## A look at the band gaps of crystals of space group Cm that contain aluminium

Using VASP and PBEsol, I worked out the band gaps of 18 crystals of space group Cm that contain aluminium. The results are gathered in the table. I include the mean atomic mass for reference. It depends only on the formula.

| crystal | mean atomic mass (u) | band gap (eV) |
|---|---|---|
| TiAl3 | 32.2 | 0.00 |
| Al2Au | 83.6 | 0.00 |
| Al3Cu2 | 41.6 | 0.00 |
| Al36O | 26.7 | 0.00 |
| AlGaInBAs4 | 65.3 | 0.14 |
| Al3In5N8 | 47.9 | 0.77 |
| Al3InSb4 | 85.4 | 0.89 |
| Ga3AlN4 | 36.5 | 2.22 |
| YAl3N4 | 28.2 | 2.41 |
| Al3Ga5N8 | 33.9 | 2.65 |
| GaAlN2 | 31.2 | 2.93 |
| Sc3Al5N8 | 23.9 | 3.13 |
| Al5Ga3N8 | 28.5 | 3.21 |
| Al2GaN3 | 27.6 | 3.27 |
| ScAl2N3 | 23.5 | 3.53 |
| ScAl3N4 | 22.7 | 3.63 |
| Al3GaO6 | 24.7 | 3.70 |
| ScAl7N8 | 21.6 | 3.94 |

If I separate the 11 crystals that contain nitrogen from the others, their mean band gap comes to 2.88 eV, compared with 0.68 eV. The mean atomic mass and the band gap largely move against each other: the higher the one, the smaller the other, as a rule. The tendency does not hold for Al3Ga5N8 compared with Al36O. Although the mean atomic mass of Al3Ga5N8 is higher (33.9 u against 26.7 u), its band gap, 2.65 eV, is larger than the 0.00 eV of Al36O.